The volume per atom, formation energy and density in the following table are calculated values. They were obtained with PET-MAD-S 1.6 in UPET 0.3.1 for 6 crystals that contain lead. Keep in mind that the mean atomic mass is given by the formula. It is not an output of the calculations.

\begin{tabular}{lrrrr}
\hline
crystal & volume per atom (Å³) & formation energy (eV/atom) & density (g/cm³) & mean atomic mass (u) \\
\hline
Mg2Pb2TeSe3 (P3m1) & 34.1 & -0.859 & 5.04 & 103 \\
PbC (NiAs type) & 16.9 & 1.901 & 10.75 & 110 \\
HgPbSe2 (P3m1) & 34.6 & -0.343 & 6.78 & 141 \\
YPt2PbP (P4/nmm) & 20.5 & -0.675 & 11.64 & 143 \\
InPt5Pb (P4/mmm) & 18.1 & -0.266 & 16.97 & 185 \\
PtPb (NiAs type) & 22.5 & -0.300 & 14.84 & 201 \\
\hline
\end{tabular}

The formation energy ranges from -0.859 eV/atom for Mg2Pb2TeSe3 to 1.901 eV/atom for PbC. If you compare the volume per atom and the formation energy column, you will see that a larger volume per atom mostly goes with a lower formation energy. HgPbSe2 and Mg2Pb2TeSe3 go against this tendency. The volume per atom is 34.6 Å³ for HgPbSe2 and 34.1 Å³ for Mg2Pb2TeSe3, so it is larger for HgPbSe2, but the formation energy of HgPbSe2 is higher: -0.343 eV/atom compared with -0.859 eV/atom.